**Overview of crystals that contain vanadium with calculated formation energy, net spin moment per atom and volume per atom**

We calculate the formation energy, net spin moment per atom and volume per atom of 10 crystals that contain vanadium with PBE+U, using VASP 6.6.1, and collect the values in the table below.

```
crystal,structure,formation energy (eV/atom),net moment per atom (μB),volume per atom (Å³)
GdVWO6,P-31c,-2.84,1.000,13.2
KVGeO4,Pna2_1,-2.25,0.286,16.9
VAuF6,P4_2/mcm,-2.24,0.000,14.2
MgVTlO4,Pnma,-2.24,0.000,14.7
VCo2O3F3,Pmn2_1,-2.23,0.667,11.3
BaV2Fe2O9,Cmc2_1,-2.21,0.000,15.1
VMnSb2O6,C2/c,-1.97,0.600,13.7
V3CdNiO10,C2/m,-1.91,0.067,13.2
VMn6AgO12,R-3,-1.89,1.200,10.6
Rb3VPtO4,Cmcm,-1.65,0.000,20.3
```

Crystals with a larger net spin moment per atom mostly have a smaller volume per atom. The tendency does not hold between KVGeO4 and VAuF6: the net spin moment per atom is 0.286 μB for KVGeO4 and 0.000 μB for VAuF6, but the volume per atom is 16.9 Å³ for KVGeO4 and 14.2 Å³ for VAuF6, so KVGeO4 has the larger volume per atom.